Computed linear thermal expansion coefficient at 300 K and Poisson's ratio across crystals of two elements

We report the linear thermal expansion coefficient at 300 K and Poisson's ratio of 10 crystals of two elements. The values were obtained from PBEsol calculations in VASP.

| crystal | linear thermal expansion at 300 K (×10⁻⁶/K) | Poisson's ratio |
|---|---|---|
| NbW (CsCl type) | 5 | 0.35 |
| HfOs (CsCl type) | 6 | 0.28 |
| OsAs2 (Pnnm) | 6 | 0.22 |
| Al2Ir (P4/mmm) | 6 | 0.29 |
| NbAs2 (C2/m) | 7 | 0.22 |
| GeO2 (Cc) | 7 | 0.29 |
| HfAu (P4/nmm) | 9 | 0.31 |
| AlCo (CsCl type) | 9 | 0.25 |
| CaF2 (Pnma) | 20 | 0.32 |
| NaHg2 (P6/mmm) | 41 | 0.32 |

We find no clear link between the linear thermal expansion coefficient at 300 K and the Poisson's ratio in this set.